**Band gaps of crystals of space group Cmmm**

For 9 crystals of space group Cmmm, the band gaps were calculated with TPSS using VASP, and the results are collected below. All calculations start from structures that had already been relaxed with PBEsol. The column for the mean atomic mass is taken from the formula rather than from the calculations.

```
crystal       band gap (eV)  mean atomic mass (u)
KLiTa2O6               2.31                    50
SnSiO4                 2.30                    35
SiTeO4                 0.20                    37
TaW                    0.00                   182
Ti2SnO                 0.00                    58
Pd2Pt3Si3Ge2           0.00                   103
Hf4C3N                 0.00                    96
SnTeO4                 0.64                    52
GeTeO4                 0.50                    44
```

In the series SiTeO4 0.20 eV, GeTeO4 0.50 eV, SnTeO4 0.64 eV, only one element changes, moving down its group, and the band gap goes up at every step. As a rule, the mean atomic mass goes down as the band gap goes up, though not in every case.

KLiTa2O6 and SiTeO4 go against this: KLiTa2O6 has a band gap of 2.31 eV and SiTeO4 one of 0.20 eV, but the mean atomic mass is 50 u for KLiTa2O6 and 37 u for SiTeO4, so that of KLiTa2O6 is higher. Splitting the table helps here: 6 crystals contain oxygen, with a mean band gap of 0.99 eV, against 0.00 eV for the others.